### Transverse speed of sound, elastic constant C11 and Young's modulus of crystals that contain cadmium, computed values

For 15 crystals that contain cadmium, the transverse speed of sound, elastic constant C11 and Young's modulus given here were obtained from PBEsol calculations carried out with Quantum ESPRESSO. The mean atomic mass needs no calculation of the crystal and is obtained from the formula alone.

```json
[
  {"crystal": "CdS (rock salt)", "transverse speed of sound (km/s)": 2.510, "C11 (GPa)": 143.9, "mean atomic mass (u)": 72.2, "Young's modulus (GPa)": 99.8},
  {"crystal": "Cd2HgSeS2 (I-4m2)", "transverse speed of sound (km/s)": 1.633, "C11 (GPa)": 85.7, "mean atomic mass (u)": 94.8, "Young's modulus (GPa)": 44.1},
  {"crystal": "Ga2CdSe4 (I-4)", "transverse speed of sound (km/s)": 1.955, "C11 (GPa)": 54.1, "mean atomic mass (u)": 81.1, "Young's modulus (GPa)": 52.0},
  {"crystal": "HgCdTe2 (P3m1)", "transverse speed of sound (km/s)": 1.392, "C11 (GPa)": 60.5, "mean atomic mass (u)": 142.1, "Young's modulus (GPa)": 35.9},
  {"crystal": "MgCdSeS (R3m)", "transverse speed of sound (km/s)": 2.001, "C11 (GPa)": 82.0, "mean atomic mass (u)": 61.9, "Young's modulus (GPa)": 44.3},
  {"crystal": "CdZnS2 (P3m1)", "transverse speed of sound (km/s)": 2.235, "C11 (GPa)": 96.3, "mean atomic mass (u)": 60.5, "Young's modulus (GPa)": 62.1},
  {"crystal": "ZnCd2HgTe4 (P-4m2)", "transverse speed of sound (km/s)": 1.570, "C11 (GPa)": 68.8, "mean atomic mass (u)": 125.1, "Young's modulus (GPa)": 42.0},
  {"crystal": "CsCdH3 (cubic perovskite)", "transverse speed of sound (km/s)": 2.228, "C11 (GPa)": 62.7, "mean atomic mass (u)": 49.7, "Young's modulus (GPa)": 66.2},
  {"crystal": "CdGeP2 (I-42d)", "transverse speed of sound (km/s)": 2.831, "C11 (GPa)": 109.9, "mean atomic mass (u)": 61.7, "Young's modulus (GPa)": 95.3},
  {"crystal": "K2CdH4 (I4/mmm)", "transverse speed of sound (km/s)": 2.373, "C11 (GPa)": 48.6, "mean atomic mass (u)": 27.8, "Young's modulus (GPa)": 40.6},
  {"crystal": "ZnCd3Te4 (P3m1)", "transverse speed of sound (km/s)": 1.612, "C11 (GPa)": 62.9, "mean atomic mass (u)": 114.1, "Young's modulus (GPa)": 40.4},
  {"crystal": "AlCd2CuSe4 (I-4)", "transverse speed of sound (km/s)": 1.979, "C11 (GPa)": 80.0, "mean atomic mass (u)": 78.9, "Young's modulus (GPa)": 56.5},
  {"crystal": "LiCdAs (half-Heusler)", "transverse speed of sound (km/s)": 2.459, "C11 (GPa)": 89.2, "mean atomic mass (u)": 64.8, "Young's modulus (GPa)": 80.1},
  {"crystal": "MgCdSeS (P3m1)", "transverse speed of sound (km/s)": 1.969, "C11 (GPa)": 76.9, "mean atomic mass (u)": 61.9, "Young's modulus (GPa)": 43.0},
  {"crystal": "Zn2CdHgS4 (R3m)", "transverse speed of sound (km/s)": 2.035, "C11 (GPa)": 98.5, "mean atomic mass (u)": 71.5, "Young's modulus (GPa)": 60.3}
]
```

In general, a higher transverse speed of sound goes along with a higher Young's modulus in this set. The tendency does not hold for every pair. K2CdH4 has the higher transverse speed of sound (2.373 km/s against 1.955 km/s for Ga2CdSe4), yet its Young's modulus of 40.6 GPa is lower than that of Ga2CdSe4, at 52.0 GPa. Among the entries, CdS has the highest Young's modulus at 99.8 GPa, while HgCdTe2 has the lowest, at 35.9 GPa.

Whether every crystal listed here can be made is not something these calculations reveal, and some are known only as computed structures.